Below are volume per atom and band gap of 8 crystals of three elements. They come from MN15 calculations run in VASP 6.6.1.

| crystal | structure | volume per atom (Å³) | band gap (eV) |
|---|---|---|---|
| In3As2P | I-4m2 | 26.818 | 1.599 |
| ZrSeO | P4/nmm | 14.645 | 2.957 |
| Ga3As2P | I-4m2 | 21.642 | 2.980 |
| Al3As2P | I-4m2 | 21.709 | 3.241 |
| InAgSe2 | I-42d | 27.643 | 2.127 |
| ZrTeO | P4/nmm | 19.808 | 2.691 |
| ZrSO | P4/nmm | 13.390 | 3.302 |
| AgBiSe2 | R3m | 28.986 | 3.312 |

Between the band gap and the volume per atom, this table shows no clear connection. Of all entries, AgBiSe2 has the largest band gap (3.312 eV). In3As2P has the smallest (1.599 eV).